### Table of volume per atom and formation energy for crystals of space group Cmmm

Here 9 crystals of space group Cmmm are listed with volume per atom and formation energy. These values were calculated in SIESTA with optB88-vdW. The column of mean atomic mass needs no calculation. The formula fixes it.

```
crystal      mean atomic mass (u)  volume per atom (Å³)  formation energy (eV/atom)
Rb2Pt3Se2S2                   109                 25.77                       −0.81
ZrHfNi4Si4                     62                 13.85                       −0.72
ZrTi2TaSi4                     60                 16.21                       −0.39
Zn2PbO4                        57                 13.25                       −1.33
Zn2SnO4                        45                 12.30                       −1.66
Sc3InN4                        38                 11.94                       −1.82
Zn2GeO4                        38                 10.90                       −1.62
TiSi                           38                 14.87                       −0.48
Zn2SiO4                        32                  9.96                       −2.03
```

Of the crystals in the table, Rb2Pt3Se2S2 has the largest volume per atom, at 25.77 Å³. The smallest volume per atom belongs to Zn2SiO4, at 9.96 Å³. The formation energy and the volume per atom tend to rise together in this table. One exception is TiSi. Its formation energy of −0.48 eV/atom exceeds the −0.81 eV/atom of Rb2Pt3Se2S2. Its volume per atom, 14.87 Å³, is nevertheless smaller than the 25.77 Å³ of Rb2Pt3Se2S2. Crystals that contain oxygen number 4. Their volume per atom averages 11.60 Å³. The rest average 16.53 Å³. In the series Zn2SiO4 9.96 Å³, Zn2GeO4 10.90 Å³, Zn2SnO4 12.30 Å³, Zn2PbO4 13.25 Å³, one element moves down a group. The volume per atom grows with every step.